For 6 crystals of space group P6_3/mmc, the densities of states near the Fermi level given below were obtained from PBEsol calculations performed with FLEUR. The crystal structures had previously been relaxed with PBE+D3(BJ). The values of the mean atomic mass derive from the formula of each crystal, not from the calculations.

| crystal | DOS within 0.2 eV of the Fermi level (states/eV per atom) | mean atomic mass (u) |
|---|---|---|
| LaBr2 | 1.451 | 100 |
| GaTe | 0.024 | 99 |
| SnSe2 | 0.416 | 92 |
| NbSe2 | 0.915 | 84 |
| TaS2 | 0.749 | 82 |
| NbS2 | 0.848 | 52 |

The density of states near the Fermi level ranges from 0.024 states/eV per atom for GaTe to 1.451 states/eV per atom for LaBr2. No clear relation between the density of states near the Fermi level and the mean atomic mass is apparent in these data.